### Calculated minimum direct gap, electron affinity and ionisation energy of films with (110) faces

We report the minimum direct gap, electron affinity and ionisation energy of 8 films with (110) faces. The values were obtained from revTPSS calculations in VASP 6.6.1. The crystal structures had been relaxed beforehand with a different method, PBE.

| crystal | crystal structure | film | minimum direct gap (eV) | electron affinity (eV) | ionisation energy (eV) |
|---|---|---|---|---|---|
| YSc2In2N5(110) | I4mm | 9.4 Å | 0.41 | 3.372 | 3.787 |
| InN(110) | zinc blende | 7.1 Å | 0.65 | 4.601 | 5.249 |
| SiGe(110) | zinc blende | 9.9 Å, H-capped | 1.08 | 3.530 | 4.613 |
| InP(110) | zinc blende | 8.4 Å | 1.34 | 3.887 | 5.232 |
| MgSnP2(110) | I-42d | 4.2 Å | 1.69 | 4.091 | 5.749 |
| LiNO2(110) | Imm2 | 13.9 Å | 2.35 | 3.993 | 6.323 |
| BN(110) | zinc blende | 5.1 Å | 3.45 | 3.831 | 6.489 |
| BaSrCl2F2(110) | Imma | 4.3 Å | 5.99 | 1.616 | 7.546 |

No consistent trend connects the minimum direct gap with the electron affinity in this table.